The bulk modulus, elastic constant C44 and elastic constant C13 of crystals of space group P-6m2 that contain nitrogen

In this section we turn to 17 crystals of space group P-6m2 that contain nitrogen, whose bulk modulus, elastic constant C44 and elastic constant C13 were calculated with PET-OMat-S using UPET 0.3.1 and are set out in the table below.

| crystal | bulk modulus (GPa) | C44 (GPa) | C13 (GPa) |
|---|---|---|---|
| ScV2IN2 | 112 | 54.0 | 43 |
| MgSnN2 | 131 | 109.5 | 74 |
| MgGeN2 | 139 | 133.0 | 74 |
| VAlHN2 | 189 | 37.2 | 60 |
| Cr3W2N5 | 189 | 68.2 | 38 |
| Zr5C2N3 | 200 | 17.7 | 86 |
| ZrVN2 | 252 | 75.4 | 156 |
| Ti3CrN4 | 259 | 142.8 | 187 |
| Zr2Nb3N5 | 270 | 144.8 | 140 |
| Zr2Ta2VN5 | 278 | 142.3 | 141 |
| Hf2W2CN3 | 288 | 156.8 | 228 |
| Ta2Nb2CrN5 | 298 | 130.8 | 130 |
| Nb5MoN6 | 321 | 176.0 | 193 |
| Ta5MoN6 | 343 | 174.1 | 181 |
| V5MoN6 | 351 | 205.4 | 170 |
| W3Mo2N5 | 352 | 85.2 | 255 |
| Cr4MoN5 | 353 | 119.0 | 186 |

The bulk moduli range from 112 GPa for ScV2IN2 up to 353 GPa for Cr4MoN5. Comparing the elastic constant C13 with the bulk modulus, one finds that the two mostly rise together, a higher elastic constant C13 going with a higher bulk modulus in most of the table. Compare Ti3CrN4 and Ta2Nb2CrN5. Although the elastic constant C13 of Ti3CrN4 is higher (187 GPa against 130 GPa), its bulk modulus (259 GPa) is lower than the 298 GPa of Ta2Nb2CrN5. The tendency is broken as well by Hf2W2CN3 and V5MoN6. Of the two, Hf2W2CN3 has the higher elastic constant C13 (228 GPa against 170 GPa), whereas its bulk modulus is lower: 288 GPa for Hf2W2CN3 and 351 GPa for V5MoN6.